The table lists the mean nearest-neighbour distance, density, effective electron mass and band gap of 12 crystals of space group Fmm2 that contain selenium. All values were calculated with PBE in VASP 6.6.1. PBE usually gives volumes slightly larger than measured ones. Densities therefore come out slightly too low.

```json
[
  {"crystal": "Mg2Zn2TeSe2S", "mean nearest-neighbour distance (Å)": 2.4771, "density (g/cm³)": 4.0, "electron mass (mₑ)": 0.15, "band gap (eV)": 1.7},
  {"crystal": "Mg2Zn2TeSe3", "mean nearest-neighbour distance (Å)": 2.5488, "density (g/cm³)": 4.2, "electron mass (mₑ)": 0.14, "band gap (eV)": 1.5},
  {"crystal": "Na3SbSe2S2", "mean nearest-neighbour distance (Å)": 2.6145, "density (g/cm³)": 3.3, "electron mass (mₑ)": 0.75, "band gap (eV)": 1.4},
  {"crystal": "MgZnCd2Se2S2", "mean nearest-neighbour distance (Å)": 2.4735, "density (g/cm³)": 4.4, "electron mass (mₑ)": 0.14, "band gap (eV)": 1.3},
  {"crystal": "Zn2Cd2SeS3", "mean nearest-neighbour distance (Å)": 2.4381, "density (g/cm³)": 4.6, "electron mass (mₑ)": 0.12, "band gap (eV)": 1.1},
  {"crystal": "SiSnSe4", "mean nearest-neighbour distance (Å)": 2.3888, "density (g/cm³)": 3.7, "electron mass (mₑ)": 0.41, "band gap (eV)": 1.0},
  {"crystal": "Zn4Cd4TeSeS6", "mean nearest-neighbour distance (Å)": 2.4583, "density (g/cm³)": 4.7, "electron mass (mₑ)": 0.11, "band gap (eV)": 0.8},
  {"crystal": "Zn3CdTe2Se2", "mean nearest-neighbour distance (Å)": 2.5762, "density (g/cm³)": 5.4, "electron mass (mₑ)": 0.07, "band gap (eV)": 0.7},
  {"crystal": "Zn2Cd2Te3Se", "mean nearest-neighbour distance (Å)": 2.6326, "density (g/cm³)": 5.5, "electron mass (mₑ)": 0.06, "band gap (eV)": 0.6},
  {"crystal": "Zn2Cd2TeSe3", "mean nearest-neighbour distance (Å)": 2.5720, "density (g/cm³)": 5.3, "electron mass (mₑ)": 0.06, "band gap (eV)": 0.6},
  {"crystal": "Zn2Pb2TeSe3", "mean nearest-neighbour distance (Å)": 2.6479, "density (g/cm³)": 5.8, "electron mass (mₑ)": 0.28, "band gap (eV)": 0.5},
  {"crystal": "ZnCd3Te2Se2", "mean nearest-neighbour distance (Å)": 2.6306, "density (g/cm³)": 5.4, "electron mass (mₑ)": 0.05, "band gap (eV)": 0.5}
]
```

Group 1: the 3 crystals that contain magnesium, mean band gap 1.5 eV. Group 2: all others, mean band gap 0.8 eV. In most cases, where the density is higher, the band gap is smaller. Not all pairs follow the trend. Mg2Zn2TeSe2S has a higher density than Na3SbSe2S2 (4.0 g/cm³ vs. 3.3 g/cm³). Its band gap is larger, though: 1.7 eV vs. 1.4 eV.